## Table of defect formation energy and maximum gap near the Fermi level for point defects in crystals that contain phosphorus

Calculations with PBEsol in Quantum ESPRESSO gave the defect formation energy and maximum gap near the Fermi level of 11 point defects in crystals that contain phosphorus. The table shows the results.

```
crystal     crystal structure                                                                      defect  defect formation energy (eV)  max. gap near the Fermi level (eV)
AlGaIn2P4                 R3m                           Ga-on-In antisite (site 2 of 2), cell of 32 atoms                          -0.4                                0.83
Al6InAs2P5               Imm2                  P-on-As antisite (next to 2 Al and 2 In), cell of 28 atoms                          -0.2                                1.22
Li8P2BrCl                P2/m                            Cl-on-P antisite (site 2 of 2), cell of 24 atoms                          -0.1                                0.85
TiCdAsP                   R3m  As-on-P antisite, +1% biaxial strain in the (0001) plane, cell of 32 atoms                           0.2                                0.53
Li3PSe2S2                  C2                                                Se vacancy, cell of 31 atoms                           1.2                                1.95
GaP                      R-3m                                            H interstitial, cell of 29 atoms                           1.6                                0.57
Sr3P2                   P-3m1                                           Xe interstitial, cell of 31 atoms                           2.2                                0.46
Al3AsP2                  C222                  As-on-Al antisite (next to 2 As and 2 P), cell of 24 atoms                           2.4                                0.27
GaInP2                    R3m                                                In vacancy, cell of 27 atoms                           3.7                                0.52
GaAlP2                  P-4m2                                                 P vacancy, cell of 31 atoms                           3.8                                0.88
AlInP2                 Pmc2_1                                                Al vacancy, cell of 31 atoms                           4.9                                1.17
```

Knowing the maximum gap near the Fermi level of a crystal here says little about its defect formation energy. The maximum gap near the Fermi level is largest for the Se vacancy in Li3PSe2S2, at 1.95 eV. It is smallest for the As-on-Al antisite in Al3AsP2, at 0.27 eV. The As-on-P antisite in TiCdAsP and the In vacancy in GaInP2 match closely in maximum gap near the Fermi level (0.53 eV, 0.52 eV). Yet the defect formation energy of the As-on-P antisite in TiCdAsP is 0.2 eV, while that of the In vacancy in GaInP2 is 3.7 eV. Only neutral defects are considered. The energies are for atoms exchanged with the pure elements.